## The effective hole mass and minimum direct gap of crystals of space group C2/m

The following table gives calculated values for 7 crystals of space group C2/m: the effective hole mass and minimum direct gap, obtained with WC in SIESTA 5.4.2. All crystal structures had first been relaxed with PBE, and the calculations start from these.

| crystal | hole mass (mₑ) | minimum direct gap (eV) |
|---|---|---|
| Bi4PClO4 | 0.48 | 0.3 |
| Sc4InN5 | 0.49 | 1.3 |
| Ba2LaNbS6 | 1.36 | 0.6 |
| ZrHfGe2O8 | 1.68 | 1.1 |
| ZrHfSn2O8 | 1.78 | 1.8 |
| HfTi3O8 | 2.68 | 1.9 |
| Al2O3 | 4.31 | 4.6 |

No crystal in the table has a minimum direct gap above that of Al2O3, which is 4.6 eV, and none has one below that of Bi4PClO4, which is 0.3 eV. As a tendency, a larger effective hole mass goes with a larger minimum direct gap. A few crystals may depart from it. An exception can be seen in Ba2LaNbS6 and Sc4InN5. With an effective hole mass of 1.36 mₑ against 0.49 mₑ, Ba2LaNbS6 has the larger effective hole mass, and still its minimum direct gap is smaller: 0.6 eV against 1.3 eV for Sc4InN5.